Results for crystals that contain cobalt: bulk modulus, minimum optical phonon frequency, volume per atom and elastic constant C11

In the table below are the bulk modulus, minimum optical phonon frequency, volume per atom and elastic constant C11 of 8 crystals that contain cobalt. These values were not taken from elsewhere but calculated by us with SevenNet-0 in SevenNet 0.13.0.

```
crystal    structure  bulk modulus (GPa)  min. optical phonon at Γ (cm⁻¹)  volume per atom (Å³)  C11 (GPa)
CoHgPb4         I422                  49                            -39.0                25.936       50.6
CoPd3Si8       Pm-3m                 127                             10.7                15.550      154.4
Co2PtSi6      I4/mmm                 138                             54.6                13.880      165.0
Co6PdPt       P4/mmm                 157                             77.6                12.110      200.0
Co3Ni3Cu2       P4mm                 163                            109.0                11.127      212.1
Al5Co4Ni        P4/m                 182                            133.3                11.708      273.0
Nb3Co12Mo     P4/mmm                 225                             87.8                12.056      274.3
CoMo2         I4/mcm                 230                             89.2                14.210      308.8
```

The highest minimum optical phonon frequency in the table belongs to Al5Co4Ni (133.3 cm⁻¹), and the lowest to CoHgPb4 (-39.0 cm⁻¹). There is a general tendency for the minimum optical phonon frequency to be lower where the volume per atom is larger, even if not every crystal follows it. This tendency does not hold everywhere. CoMo2 has a larger volume per atom than Co6PdPt (14.210 Å³ against 12.110 Å³), yet its minimum optical phonon frequency of 89.2 cm⁻¹ is higher than the 77.6 cm⁻¹ of Co6PdPt.

Negative entries in this table of phonon frequencies should be read as imaginary frequencies. Their presence shows that the structure cannot remain stable in this form.